## Calculated band gaps of crystals that contain nitrogen

The table lists the band gaps of 12 crystals that contain nitrogen, as calculated with G0W0@LDA in ABINIT 10.8.3. The crystal structures were relaxed beforehand with PBE. No calculation is required for the mean atomic mass, which is determined by the formula.

| crystal | band gap (eV) | mean atomic mass (u) |
|---|---|---|
| MgSiN2 (P3m1) | 2.88 | 20 |
| KNO3 (R3m) | 7.17 | 20 |
| AlN (rock salt) | 5.83 | 20 |
| AlN (wurtzite) | 5.69 | 20 |
| Sc2AlN3 (P-3m1) | 1.51 | 26 |
| YScGaN3 (P3m1) | 1.78 | 41 |
| Sc2InN3 (P-3m1) | 2.19 | 41 |
| GaN (wurtzite) | 2.93 | 42 |
| ScInN2 (P4/mmm) | 1.04 | 47 |
| YScInN3 (P3m1) | 2.19 | 48 |
| AlIn2N3 (P-3m1) | 1.70 | 50 |
| GaSbN2 (P3m1) | 0.62 | 55 |

The band gap is mostly smaller where the mean atomic mass is higher. Against this trend, the band gap of YScInN3 (2.19 eV) is larger than that of Sc2AlN3 (1.51 eV), even though the mean atomic mass of YScInN3 (48 u) is higher than that of Sc2AlN3 (26 u).

Also inconsistent with the tendency are the values for AlIn2N3 and ScInN2. The band gap of AlIn2N3 is larger (1.70 eV against 1.04 eV), even though AlIn2N3 has the higher mean atomic mass (50 u against 47 u). Of all entries, the band gap is largest for KNO3 (7.17 eV) and smallest for GaSbN2 (0.62 eV).